### Computed longitudinal speed of sound and volume per atom for crystals that contain lutetium

The table below lists the longitudinal speed of sound and volume per atom of 6 crystals that contain lutetium, all calculated with r2SCAN in the unnamed code.

| crystal | longitudinal speed of sound (km/s) | volume per atom (Å³) |
|---|---|---|
| KLuTe2 (R-3m) | 3.23 | 34.45 |
| Lu4SeS3 (Pm-3m) | 4.26 | 19.97 |
| LuWO4 (Cmmm) | 5.84 | 12.53 |
| LuIn3C3 (P6_3/mmc) | 5.31 | 15.97 |
| LuS (rock salt) | 4.46 | 19.25 |
| LiLuRhSb (F-43m) | 4.38 | 17.41 |

Of the crystals listed, LuWO4 has the highest longitudinal speed of sound, 5.84 km/s, and KLuTe2 the lowest, 3.23 km/s. If the crystals are compared in pairs, the one with the larger volume per atom mostly has the lower longitudinal speed of sound. An exception is found in LuS and LiLuRhSb, where the crystal with the larger volume per atom, LuS (19.25 Å³ against 17.41 Å³), has the higher longitudinal speed of sound, 4.46 km/s against 4.38 km/s.